Calculations with r2SCAN in VASP give the minimum direct gap, maximum zone-centre phonon frequency without LO shift, mean nearest-neighbour distance and shear modulus of the 13 crystals of two elements shown in the table.

```
crystal            minimum direct gap (eV)  max. phonon at Γ, no LO shift (cm⁻¹)  mean nearest-neighbour distance (Å)  shear modulus (GPa)
RbF (rock salt)                        6.5                                 160.0                               2.8179                 14.3
CsF (rock salt)                        6.2                                 125.8                               3.0069                 10.9
HfO2 (Pca2_1)                          5.2                                 752.7                               2.0523                123.0
KBr (rock salt)                        5.1                                 117.9                               3.3042                  8.7
AlN (zinc blende)                      4.9                                 670.5                               1.8910                134.0
La2O3 (R-3c)                           4.5                                 515.0                               2.3984                 41.9
MgSe (R3m)                             3.4                                 317.7                               2.5707                 17.8
SiC (R-3m)                             2.1                                 878.4                               1.7607                177.1
FeF2 (rutile)                          1.2                                 508.2                               1.9756                 34.7
Si3Ge (C2/m)                           1.1                                 508.0                               2.3624                 66.4
YN (rock salt)                         1.0                                 205.8                               2.4481                128.7
Si7Sn (Amm2)                           0.5                                 494.8                               2.3809                 60.0
FeSi (P2_13)                           0.4                                 488.9                               2.2567                167.5
```

The shear modulus is highest for SiC and lowest for KBr, at 177.1 GPa and 8.7 GPa respectively. In general, the higher the shear modulus, the smaller the mean nearest-neighbour distance, although the trend is not strict. The trend does not hold for every pair. YN has the higher shear modulus (128.7 GPa against 34.7 GPa), yet its mean nearest-neighbour distance is larger than that of FeF2 (2.4481 Å against 1.9756 Å).